Data on elastic constant C44, mean nearest-neighbour distance and elastic constant C11 for crystals of space group P-4m2

Covered here: 11 crystals of space group P-4m2, each with its elastic constant C44, mean nearest-neighbour distance and elastic constant C11 as calculated by PBEsol in GPAW.

| crystal | C44 (GPa) | mean nearest-neighbour distance (Å) | C11 (GPa) |
|---|---|---|---|
| In2AsN | 35 | 2.320 | 117.89 |
| AlIn5P6 | 46 | 2.501 | 124.91 |
| GaAlSb2 | 38 | 2.654 | 99.84 |
| SiPb3 | 9 | 2.778 | 51.94 |
| Cd2TeS | 20 | 2.612 | 78.37 |
| In3AgAs2Te2 | 25 | 2.674 | 79.37 |
| CuInS2 | 35 | 2.339 | 124.11 |
| SiGe2Pb | 37 | 2.511 | 100.21 |
| SiGe2Sn | 49 | 2.485 | 122.01 |
| LiIn3P2Te2 | 13 | 2.612 | 81.54 |
| Ga2AsP | 58 | 2.405 | 148.30 |

In general, a higher elastic constant C11 goes with a higher elastic constant C44 in this table. CuInS2 and GaAlSb2 run against this tendency: CuInS2 has the higher elastic constant C11 of the two (124.11 GPa against 99.84 GPa), yet its elastic constant C44 is lower (35 GPa against 38 GPa). Among all entries, Ga2AsP shows the highest elastic constant C11 (148.30 GPa) and SiPb3 the lowest (51.94 GPa). Mean elastic constant C11: 79.76 GPa for the 3 crystals that contain tellurium, 111.15 GPa for the others.